**Summary of Drude plasma energy and minimum optical phonon frequency for crystals of space group F-43m**

For 11 crystals of space group F-43m we calculated the Drude plasma energy and minimum optical phonon frequency with PBEsol in the unnamed code. The values are set out in the following table.

| crystal | Drude plasma energy (eV) | min. optical phonon at Γ (cm⁻¹) |
|---|---|---|
| Cu4PdSn | 6.0 | 62 |
| TiCu4Ag | 3.6 | 95 |
| HfTaAl4 | 4.2 | 107 |
| TaRuWMo | 5.0 | 122 |
| TaAgPtRu | 2.9 | 132 |
| TiAgPtRu | 4.1 | 132 |
| TaNbRuW | 3.7 | 149 |
| TiAlCuW | 2.5 | 160 |
| ZrTiIrMo | 5.1 | 162 |
| AlCuWMo | 5.4 | 165 |
| TiNbMo2 | 7.7 | 190 |

In this table there is no clear relationship between minimum optical phonon frequency and Drude plasma energy. Splitting the table, the 4 crystals that contain molybdenum give a mean minimum optical phonon frequency of 160 cm⁻¹ and the others 120 cm⁻¹.

The minimum optical phonon frequency ranges from 62 cm⁻¹ for Cu4PdSn to 190 cm⁻¹ for TiNbMo2. A similar minimum optical phonon frequency does not guarantee a similar Drude plasma energy. TiAlCuW (160 cm⁻¹) and ZrTiIrMo (162 cm⁻¹) have Drude plasma energies of 2.5 eV and 5.1 eV respectively.

The calculations do not indicate which of these crystals can be made. Some have so far been described only on paper.